Calculated minimum direct gaps of crystals of three elements

For 11 crystals of three elements, the table gives the minimum direct gaps. These are calculated values, obtained with revM06 in VASP. Before these calculations, the structures were relaxed with a different method, r2SCAN. The mean atomic mass column is read off the formula of each crystal and was not calculated.

| crystal | structure | minimum direct gap (eV) | mean atomic mass (u) |
|---|---|---|---|
| ReTeS | F-43m | 2.444 | 115.29 |
| NbRhPb | half-Heusler | 2.997 | 134.34 |
| Sc2SnTe | I-42d | 2.168 | 84.06 |
| NbRhSi | half-Heusler | 3.095 | 74.63 |
| GaAlAs2 | P-4m2 | 3.353 | 61.64 |
| NbRhGe | half-Heusler | 3.299 | 89.48 |
| NbRhSn | half-Heusler | 3.066 | 104.84 |
| GaAlAs2 | R3m | 3.180 | 61.64 |
| In2SnTe | I-42d | 1.506 | 118.99 |
| GaSnBr5 | Immm | 3.512 | 83.99 |
| GaAlAs2 | I-42d | 3.318 | 61.64 |

The minimum direct gap and the mean atomic mass tend to move in opposite directions: crystals with a larger minimum direct gap usually have a lower mean atomic mass. GaSnBr5 and GaAlAs2 (R3m) go against this. Although GaSnBr5 has the larger minimum direct gap of the two (3.512 eV and 3.180 eV), its mean atomic mass of 83.99 u is higher than the 61.64 u of GaAlAs2 (R3m). The same kind of exception appears with NbRhPb and Sc2SnTe. Here NbRhPb is the one with the larger minimum direct gap, 2.997 eV as opposed to 2.168 eV, yet the mean atomic mass of NbRhPb, 134.34 u, is higher than the 84.06 u found for Sc2SnTe. A similar minimum direct gap does not guarantee a similar mean atomic mass. NbRhSi has 3.095 eV and NbRhSn has 3.066 eV, but their mean atomic masses are 74.63 u and 104.84 u. If we take the 3 crystals that contain tellurium, their minimum direct gap averages 2.039 eV. For the rest of the table the average is 3.228 eV.